Density of states near the Fermi level and work function of films with (001) faces that contain silicon

12 films with (001) faces that contain silicon listed. Their density of states near the Fermi level and work function were calculated with r2SCAN+rVV10, run in VASP 6.6.1. Note on geometry. Relaxed earlier with r2SCAN, a different method.

| crystal | crystal structure | film | DOS within 0.2 eV of the Fermi level (states/eV per atom) | work function (eV) |
|---|---|---|---|---|
| YbSi(001) | Cmcm | 5.8 Å | 1.1 | 3.589 |
| ZrSi(001) | Pnma | 7.9 Å | 0.8 | 3.996 |
| CrMoSi2(001) | P2_1 | 4.7 Å | 0.8 | 4.130 |
| HfSi(001) | Pnma | 10.4 Å | 0.6 | 4.144 |
| TiSi(001) | Pnma | 9.9 Å | 0.8 | 4.187 |
| TiTa2Si3Ge3(001) | C2 | 13.3 Å | 0.6 | 4.325 |
| TiSiGe(001) | P2/c | 8.4 Å | 0.6 | 4.435 |
| TiSi2(001) | Cmcm | 7.1 Å | 0.4 | 4.578 |
| NiSi(001) | Pmmn | 9.4 Å | 0.4 | 4.662 |
| PtSi(001) | Pnma | 11.8 Å | 0.3 | 4.897 |
| TiIrSi2(001) | P2_1/m | 18.1 Å | 0.5 | 5.040 |
| Co3Ni2Si10(001) | C2/m | 8.0 Å | 0.5 | 5.198 |

As density of states near the Fermi level goes up, work function mostly goes down. A few rows do not fit. One case that does not fit: TiIrSi2(001) against TiSi2(001). The density of states near the Fermi level of TiIrSi2(001) is higher (0.5 states/eV per atom against 0.4 states/eV per atom). Its work function is larger (5.040 eV against 4.578 eV). Co3Ni2Si10(001) also goes against the trend when compared with NiSi(001). Its density of states near the Fermi level is higher (0.5 states/eV per atom vs. 0.4 states/eV per atom). Yet its work function is larger (5.198 eV vs. 4.662 eV). Co3Ni2Si10(001) has the largest work function in the table, 5.198 eV. YbSi(001) has the smallest, 3.589 eV.